**Minimum direct gap and electron affinity of sheets that contain oxygen**

For 7 sheets that contain oxygen, the minimum direct gap and electron affinity were calculated with r2SCAN+D4 using VASP 6.6.1, and the results are collected in the table below. The crystal structures had been relaxed with PBE+D3(BJ) before these calculations were carried out.

<table>
<tr><th>crystal</th><th>form</th><th>minimum direct gap (eV)</th><th>electron affinity (eV)</th></tr>
<tr><td>AlOF</td><td>single layer</td><td>6.7</td><td>1.70</td></tr>
<tr><td>MgH2O2</td><td>3 layers</td><td>4.1</td><td>0.60</td></tr>
<tr><td>BiClO</td><td>3 layers</td><td>3.5</td><td>4.75</td></tr>
<tr><td>CaCdH4O4</td><td>3 layers</td><td>3.4</td><td>1.55</td></tr>
<tr><td>Bi4BrCl3O4</td><td>single layer</td><td>3.1</td><td>4.61</td></tr>
<tr><td>SI2O6</td><td>single layer</td><td>2.6</td><td>5.28</td></tr>
<tr><td>LiIO4</td><td>2 layers</td><td>2.6</td><td>6.26</td></tr>
</table>

The electron affinity and the minimum direct gap broadly move in opposite directions. A crystal with a larger electron affinity will usually have a smaller minimum direct gap, though not always. The trend does not hold everywhere. Compare AlOF and MgH2O2, with an electron affinity of 1.70 eV and 0.60 eV respectively. Although AlOF has the larger electron affinity, its minimum direct gap of 6.7 eV is larger than the 4.1 eV found for MgH2O2. At the top of the range for electron affinity is LiIO4, with 6.26 eV. At the bottom is MgH2O2, with 0.60 eV.